**Results for point defects in crystals that contain germanium: distance to the site's neighbours and density of states near the Fermi level**

Below are the distance to the site's neighbours and density of states near the Fermi level of 16 point defects in crystals that contain germanium. All values were calculated with r2SCAN+rVV10 using the unnamed plane-wave code.

```
crystal,crystal structure,defect,mean distance to neighbours (Å),DOS within 0.4 eV of the Fermi level (states/eV per atom)
Ti2SiGe,Pmmm,12.5% Ga,2.795,0.563
NiPt3SiGe3,Pm,8.33% Pd,2.709,0.294
Ge,diamond,"P-doped, cell of 54 atoms",2.427,0.071
NiPdGe,P4/nmm,12.5% Fe,2.592,0.338
Cr3Ge,Pm-3n,8.33% V,2.648,0.683
CoNiGe2,Pmc2_1,25% Li,2.584,0.347
FeGe2,I4/mcm,"As-doped, cell of 24 atoms",2.911,0.412
Ni3PtSi2Ge2,Pm,8.33% Cu,2.626,0.302
Ni3IrSi3Ge,Pm,8.33% Sb,2.612,0.278
Ta2W3Si8Ge2,Fmm2,16.7% Ga,2.666,0.239
MnAlGe,P4/nmm,"Sn-doped, cell of 24 atoms",2.727,0.357
SrNi2Ge,P6_3/mmc,"Pd-doped, cell of 32 atoms",2.533,0.563
Ti3WSi3Ge,Pm,16.7% Al,2.797,0.501
Ni2Ge,P6_3/mmc,"Co-doped, cell of 36 atoms",2.592,0.561
Fe3Ge,Fm-3m,"Si-doped, cell of 32 atoms",2.439,0.764
ScZrGa2Ge2,Amm2,"Hf-doped, cell of 36 atoms",2.958,0.391
```

Density of states near the Fermi level ranges from 0.071 states/eV per atom for P-doped Ge to 0.764 states/eV per atom for Si-doped Fe3Ge. No clear relation between density of states near the Fermi level and distance to the site's neighbours can be seen in this table.